Here are the maximum atomic spin moment and maximum gap near the Fermi level I calculated for 7 point defects in crystals that contain aluminium, using PBE+D3(BJ) as implemented in CP2K. I should add that the structures used here had already been relaxed with PBEsol.

```
crystal    crystal structure                                                              defect  max. spin moment of an atom (μB)  max. gap near the Fermi level (eV)
AlP                    I-4m2  P vacancy, −2% biaxial strain in the (001) plane, cell of 31 atoms                               0.2                                0.34
Al3InO6                   R3                                          Pb-doped, cell of 40 atoms                               0.4                                1.70
LiAlO2              P4_12_12                                        Al vacancy, cell of 31 atoms                               0.7                                4.07
AlGa2InO6                 R3                                          Pb-doped, cell of 40 atoms                               0.4                                1.36
InAlN2                 I-42d                                        In vacancy, cell of 31 atoms                               0.3                                0.29
AlAsN2O                   Cc                                          Cd-doped, cell of 30 atoms                               0.3                                2.76
Al3GaO6                   R3                                                            8.33% Sn                               0.7                                3.14
```

The maximum gap near the Fermi level follows the maximum atomic spin moment fairly well, in the sense that crystals whose maximum atomic spin moment is larger mostly have a larger maximum gap near the Fermi level too. An example that does not follow the pattern is Pb-doped AlGa2InO6, whose maximum atomic spin moment of 0.4 μB exceeds the 0.3 μB of Cd-doped AlAsN2O, while the maximum gap near the Fermi level of Pb-doped AlGa2InO6 (1.36 eV) is smaller than that of Cd-doped AlAsN2O (2.76 eV). No crystal in the table has a maximum gap near the Fermi level above that of the Al vacancy in LiAlO2, which is 4.07 eV, or below that of the In vacancy in InAlN2, which is 0.29 eV. Among the crystals that contain indium, of which there are 3, the mean maximum gap near the Fermi level comes to 1.12 eV. The other crystals have a mean of 2.58 eV.